MACE-MPA-0 calculations in MACE supplied the mean nearest-neighbour distance and density of the 7 crystals of four elements in the following table. The mean atomic mass is not a calculated result. It follows directly from the chemical formula.

| crystal | structure | mean nearest-neighbour distance (Å) | density (g/cm³) | mean atomic mass (u) |
|---|---|---|---|---|
| Al2B2PN3 | Pm | 1.692 | 3.090 | 18.57 |
| GaIn2SbAs2 | Imm2 | 2.642 | 5.301 | 95.16 |
| LiGdSO | P4/nmm | 2.345 | 5.376 | 53.06 |
| MgZnCd2O4 | Pm | 2.048 | 5.464 | 47.31 |
| LuTiSeO6 | P312 | 1.981 | 6.113 | 44.20 |
| InCuGe2O6 | R3 | 1.947 | 6.211 | 41.96 |
| Ba2VRuO6 | P4/mmm | 2.163 | 6.596 | 52.27 |

Whether the mean atomic mass is high or low tells little about the density of these crystals. No crystal in the table exceeds Ba2VRuO6 in density (6.596 g/cm³), and none falls below Al2B2PN3 (3.090 g/cm³).

The calculations cannot tell whether each of these crystals can be made, and a number of them are purely hypothetical.